Crystals of space group Amm2 that contain oxygen: band gaps

Using GPAW 26.7.0 with PBE, the band gaps of 7 crystals of space group Amm2 that contain oxygen were calculated, and they are listed in the following table. The crystal structures had been relaxed with LDA before these calculations. The mean atomic mass was not calculated with the method above. It follows from the chemical formula. The band gaps here come from PBE, which usually gives smaller values than measurements.

```
crystal    band gap (eV)  mean atomic mass (u)
ZrHf2TiO8            2.8                    52
ZrHf2GeO8            2.8                    54
Sr2HfTiO6            2.6                    50
BaCaTi2O6            2.1                    37
Sr2HfPbO6            1.2                    66
TiWO5                0.0                    45
HfWO5                0.0                    63
```

No clear connection between the mean atomic mass and the band gap can be seen in this table.